Band gap and electron affinity of films that contain fluorine

The band gap and electron affinity of 10 films that contain fluorine were calculated with LDA in GPAW 26.7.0 and are tabulated below. The crystal structures were relaxed beforehand with r2SCAN.

| crystal | crystal structure | film | band gap (eV) | electron affinity (eV) |
|---|---|---|---|---|
| GaInF6(11-20) | R-3 | 12.9 Å | 3.102 | 6.9 |
| Cs2PtH3F3(110) | Fmm2 | 12.4 Å | 2.258 | 3.3 |
| BaCdAsF(100) | P4/nmm | 8.8 Å | 0.813 | 2.9 |
| CaF2(111) | fluorite | 18.8 Å | 6.742 | 1.7 |
| K2SiF6(110) | Fm-3m | 8.6 Å | 6.523 | 1.8 |
| Ca2SF2(10-11) | P-3m1 | 9.0 Å | 1.091 | 1.5 |
| BeF2(0001) | P3_121 | 7.0 Å | 6.769 | 2.5 |
| RbAsF6(11-20) | R-3 | 3.8 Å | 5.577 | 3.5 |
| PbF2(010) | Pnma | 5.8 Å | 4.229 | 1.9 |
| RbNaF2(110) | P4/mmm | 13.2 Å | 4.523 | 1.3 |

Here electron affinity gives no clear indication of band gap. The band gap ranges from 0.813 eV for BaCdAsF(100) to 6.769 eV for BeF2(0001).